## Bulk modulus, mean nearest-neighbour distance and minimum direct gap in crystals of three elements

Using r2SCAN+D3(BJ)-ATM as implemented in the unnamed code, the bulk modulus, mean nearest-neighbour distance and minimum direct gap were computed for 12 crystals of three elements. The table summarizes these values.

```
crystal   structure  bulk modulus (GPa)  mean nearest-neighbour distance (Å)  minimum direct gap (eV)
SnSiO4        F-43m                 118                                1.656                    3.782
SnSiO4         Cmmm                 263                                1.830                    3.085
HfSiO4         Cmmm                 269                                1.841                    2.430
ZrSiO4         Cmmm                 261                                1.845                    1.964
ScAlO3          R3c                 198                                1.906                    5.400
ZrHfO4         Cmmm                 223                                2.089                    4.218
Au2BrF       I4_1md                  25                                2.170                    1.149
WMo3S8           Cm                  55                                2.402                    1.638
Mg2SeS        P-4m2                  56                                2.482                    3.517
Ga3Sb2As      I-4m2                  60                                2.561                    0.370
In4SbP3       P-43m                  62                                2.600                    0.380
SnSeS          P3m1                  32                                2.629                    1.785
```

The mean nearest-neighbour distance and the bulk modulus tend to move in opposite directions: most crystals with a larger mean nearest-neighbour distance have a lower bulk modulus. Not every pair follows this rule. With 2.600 Å against 2.170 Å, In4SbP3 has a larger mean nearest-neighbour distance than Au2BrF, but its bulk modulus is higher: 62 GPa compared with 25 GPa. Of the crystals listed, 6 contain oxygen. Their mean bulk modulus is 222 GPa, while the mean for all others is 48 GPa.